# Computed values of band gaps: crystals that contain sulfur

This table contains calculated band gaps for 6 crystals that contain sulfur. Method: B3LYP. Program: PySCF. The crystal structures were relaxed beforehand with PBE+D3(BJ). The mean atomic mass is not a calculated result. It follows from the chemical formula.

```
crystal           band gap (eV)  mean atomic mass (u)
GeS2 (P4_2/nmc)            2.51                  45.6
MoS2 (P6_3/mmc)            1.80                  53.4
SiS2 (P4_2/nmc)            3.02                  30.7
PbS2 (P4_2/nmc)            0.00                  90.4
InS (C2/m)                 1.81                  73.4
SnS2 (CdI2 type)           2.43                  60.9
```

Of all entries, SiS2 has the largest band gap, 3.02 eV, and PbS2 the smallest band gap, 0.00 eV. Crystals with a larger band gap tend to have a lower mean atomic mass. The tendency does not hold in every case. Compare InS and MoS2: the former has the larger band gap (1.81 eV against 1.80 eV), but its mean atomic mass is higher (73.4 u against 53.4 u).